This table holds calculated volume per atom, effective electron mass and effective hole mass for 10 crystals of two elements, obtained with vdW-DF-C09 in SIESTA.

```
crystal    structure  volume per atom (Å³)  electron mass (mₑ)  hole mass (mₑ)
PtO2       CdI2 type                 11.09                0.79             2.1
CdS           P6_3mc                 25.06                0.12             0.3
WS2              R3m                 17.41                0.53             0.6
CdF2        fluorite                 13.22                0.36             2.7
In2Te5          I4/m                 33.60                0.33             0.3
BaSe       rock salt                 35.39                0.36             0.4
MgH2          rutile                 10.21                0.47             1.0
GeS             Pnma                 20.14                0.23             0.4
InP      zinc blende                 25.97                0.04             0.1
AlH3            R-3c                  8.25                0.31             1.1
```

As a tendency, crystals with a larger effective hole mass also showed a larger effective electron mass. One exception was CdF2: its effective hole mass was larger than that of WS2 (2.7 mₑ against 0.6 mₑ), yet its effective electron mass was smaller (0.36 mₑ against 0.53 mₑ). Another pair that did not follow the tendency was AlH3 and BaSe. AlH3 had the larger effective hole mass (1.1 mₑ versus 0.4 mₑ), but its effective electron mass was smaller, at 0.31 mₑ against 0.36 mₑ. At the top of the range in effective electron mass stood PtO2 with 0.79 mₑ, and at the bottom InP with 0.04 mₑ.